# Computed density, formation energy and volume per atom of crystals of three elements

The table lists the density, formation energy and volume per atom of 19 crystals of three elements, calculated with rSCAN in VASP.

\begin{tabular}{lrrrr}
\hline
crystal & structure & density (g/cm³) & formation energy (eV/atom) & volume per atom (Å³) \\
\hline
Ta2W3N5 & P-6m2 & 15.732 & -0.6683 & 10.38 \\
TiTa2N3 & I4/mmm & 12.129 & -1.3671 & 10.31 \\
PdPtSi & I-4m2 & 11.850 & -0.6948 & 15.40 \\
InAu4Pd7 & P-43m & 11.730 & 0.1917 & 19.44 \\
Ta2NbGe3 & P-3m1 & 10.371 & 0.0000 & 17.95 \\
HgPbSe2 & R-3m & 8.864 & -0.3708 & 26.50 \\
CrMo7N8 & P3m1 & 8.841 & -0.5498 & 9.81 \\
Ti3TlC & Pm-3m & 7.846 & -0.5527 & 15.24 \\
Ge5SnPb4 & I-4 & 6.897 & 0.2053 & 31.56 \\
Ta3Si5C8 & P-4 & 6.893 & 0.0280 & 11.73 \\
Sn3Te2S & I4/mmm & 5.966 & -0.2568 & 29.85 \\
CdPbP2 & P-4m2 & 5.859 & 0.0301 & 27.03 \\
Si4Sn5C7 & P3m1 & 5.371 & 0.9291 & 15.26 \\
MgCd4Se5 & I-4m2 & 5.098 & -0.8891 & 28.30 \\
InAlSb2 & P3m1 & 4.956 & -0.2330 & 32.27 \\
ZnBeSe2 & P3m1 & 4.837 & -0.8497 & 19.94 \\
Al3Sb2As & I-4m2 & 4.064 & -0.3644 & 27.19 \\
AlBN2 & P3m1 & 3.341 & -1.1564 & 8.18 \\
LiTlCl3 & Fm-3m & 3.144 & -1.0607 & 33.56 \\
\hline
\end{tabular}

At 0.9291 eV/atom, the formation energy of Si4Sn5C7 is the highest in the set. TiTa2N3 has the lowest, -1.3671 eV/atom. The volume per atom gives no useful indication of the formation energy here. PdPtSi and Si4Sn5C7 share almost the same volume per atom (15.40 Å³, 15.26 Å³) and still differ clearly in formation energy (-0.6948 eV/atom, 0.9291 eV/atom). The mean formation energy is 0.2925 eV/atom over the 3 crystals that contain tin and -0.5317 eV/atom over the others.